Calculated transverse speed of sound and Fermi velocity of crystals of two elements

Each of the 8 crystals of two elements in the table was calculated with PBEsol using VASP 6.6.1, and the columns give their transverse speed of sound and Fermi velocity.

| crystal | transverse speed of sound (km/s) | mean Fermi velocity (×10⁵ m/s) |
|---|---|---|
| PtSb (rock salt) | 1.6 | 11.514 |
| WP (WC type) | 3.5 | 6.872 |
| TaNb2 (I4/mmm) | 2.0 | 4.948 |
| Ta2Mo (P-3m1) | 2.1 | 4.784 |
| TiAl3 (Cmmm) | 4.2 | 4.454 |
| ThAl2 (P6/mmm) | 3.0 | 4.419 |
| YIn (CsCl type) | 1.9 | 4.247 |
| Ir3Si (Cu3Au type) | 2.9 | 2.975 |

For these crystals, the transverse speed of sound and the Fermi velocity appear to be unrelated. The highest Fermi velocity in the table belongs to PtSb (11.514 ×10⁵ m/s), the lowest to Ir3Si (2.975 ×10⁵ m/s).